Using PBEsol within Quantum ESPRESSO, we calculated the density, density of states near the Fermi level and volume per atom of 15 crystals of space group C2. The results are collected in the table. Unlike the other columns, the mean atomic mass needs no calculation. The formula gives it.

```
crystal	mean atomic mass (u)	density (g/cm³)	DOS within 0.2 eV of the Fermi level (states/eV per atom)	volume per atom (Å³)
InCuH2O2	35.40	5.221	0.0	11.3
NbMoCN	53.72	8.534	0.2	10.5
ZrTaSi2Ge2	78.93	8.258	0.3	15.9
TiNbSi3Ge	49.61	5.691	0.3	14.5
TiTaSi2Ge2	71.71	8.037	0.3	14.8
TaAl2W3Mo2	122.29	13.235	0.3	15.3
Hf2Si3Ge	85.64	8.824	0.3	16.1
TiVSi3Ge	42.62	5.236	0.3	13.5
ZrTiSi2Ge2	56.75	5.957	0.3	15.8
Ti2Si3Ge	42.10	4.922	0.4	14.2
W3Mo5	128.91	13.864	0.6	15.4
Ti5NbC2N2	38.43	5.560	0.6	11.5
Cu2IN	67.00	5.788	0.7	19.2
NbNiSi2Ge2	58.84	6.715	0.7	14.6
Fe3Ni3C2	45.95	7.948	0.8	9.6
```

Now compare volume per atom and mean atomic mass. Crystals with a larger volume per atom mostly have a higher mean atomic mass as well. This is a tendency, not a strict rule. Here is a case that breaks the rule. Ti2Si3Ge has a volume per atom of 14.2 Å³, NbMoCN one of 10.5 Å³. So the volume per atom is larger for Ti2Si3Ge. Its mean atomic mass is 42.10 u, though, and that is lower than 53.72 u for NbMoCN. Start with the extremes. Cu2IN has the largest volume per atom in the table, at 19.2 Å³. Fe3Ni3C2 has the smallest, at 9.6 Å³. Not all of these crystals may be possible to make. Calculations of this kind do not show it, and some exist only on paper.